### Crystals that contain silicon: band gaps

Here are 12 crystals that contain silicon together with their band gaps. These values are calculated, not measured: the method is MS2, and the program is VASP. Keep in mind that the geometries come from an earlier relaxation with PBE. The mean atomic mass is not a result of the calculations. It follows directly from the chemical formula.

| crystal | structure | band gap (eV) | mean atomic mass (u) |
|---|---|---|---|
| ZrTiPt2Si4 | Pm | 0.00 | 80.2 |
| LuNi2Si2 | I4/mmm | 0.00 | 69.7 |
| TaVSiC | R3m | 0.00 | 68.0 |
| CoNiSi4 | R-3m | 0.00 | 38.3 |
| HfTiSiGeO8 | I-4m2 | 3.09 | 37.9 |
| SnSiO4 | Cmmm | 2.18 | 35.1 |
| HfTiSi2O8 | Immm | 1.70 | 34.2 |
| ZrSi2SnO8 | P1 | 3.64 | 32.8 |
| HfSi6C7 | R3m | 1.25 | 30.8 |
| ZrSiO4 | Pmc2_1 | 4.75 | 30.6 |
| SiGeO4 | Pmn2_1 | 2.94 | 27.5 |
| SiO2 | rutile | 5.65 | 20.0 |

Here the two properties run against each other: where the band gap is larger, the mean atomic mass is usually lower. Compare HfTiSiGeO8 and HfSi6C7. HfTiSiGeO8 has the larger band gap, 3.09 eV against 1.25 eV. But its mean atomic mass, 37.9 u, is higher than the 30.8 u of HfSi6C7. A further exception is found with ZrSi2SnO8 and SiGeO4. Of the two, ZrSi2SnO8 has the larger band gap, 3.64 eV compared with 2.94 eV for SiGeO4, but its mean atomic mass is higher, at 32.8 u against 27.5 u. If we pick out the 7 crystals that contain oxygen, their mean band gap is 3.42 eV, compared with 0.25 eV for the remaining ones.